## Mean nearest-neighbour distance and transverse speed of sound of crystals that contain calcium: calculated values

The table lists the mean nearest-neighbour distance and transverse speed of sound of 6 crystals that contain calcium. I calculated all values with AM05 in SIESTA.

```
crystal     structure  mean nearest-neighbour distance (Å)  transverse speed of sound (km/s)
CaSnO3            R-3                                 2.13                              3.33
CaO         rock salt                                 2.40                              4.88
SrCaO2           R-3m                                 2.46                              3.96
CaClF          P4/nmm                                 2.55                              3.03
CaPd2     cubic Laves                                 2.84                              2.45
CaIn2Te4          I-4                                 2.86                              1.15
```

At the top of the mean nearest-neighbour distance range is CaIn2Te4 with 2.86 Å, and at the bottom is CaSnO3 with 2.13 Å. Where the mean nearest-neighbour distance is larger, the transverse speed of sound is mostly lower. An exception to this is CaO. Its mean nearest-neighbour distance (2.40 Å) is larger than that of CaSnO3 (2.13 Å), yet its transverse speed of sound (4.88 km/s) is higher than the 3.33 km/s of CaSnO3.